For 12 films with (110) faces, the table gives the work function and density of states near the Fermi level as we calculate them with AM05, using SIESTA. A relaxation with PBE provides the crystal structures for these calculations.

```
crystal,crystal structure,film,work function (eV),DOS within 0.2 eV of the Fermi level (states/eV per atom)
TaMo2(110),Fmmm,3.9 Å,3.693,1.28
TiSnTe4(110),Imma,5.7 Å,4.755,0.36
LuAu(110),CsCl type,10.0 Å,3.027,0.66
Mn3Zn2Al(110),P4/mmm,5.8 Å,3.876,0.78
In2TeSe(110),P4/mmm,15.3 Å,4.240,0.52
SrAg2(110),Imma,6.2 Å,2.783,0.39
NiSiGe(110),half-Heusler,4.0 Å,4.408,0.43
MnGa(110),P4/mmm,9.6 Å,4.369,0.68
FePd(110),P4/mmm,7.7 Å,4.339,1.03
Zr2CN(110),P4/mmm,7.0 Å,2.752,0.29
Fe2NiRu(110),P4/mmm,8.4 Å,4.556,1.51
HfTiSi2Ge2(110),F222,8.7 Å,3.738,0.53
```

Sorting by work function leaves the density of states near the Fermi level without a clear pattern. TiSnTe4(110) has the largest work function in the table, 4.755 eV, and Zr2CN(110) has the smallest work function, 2.752 eV.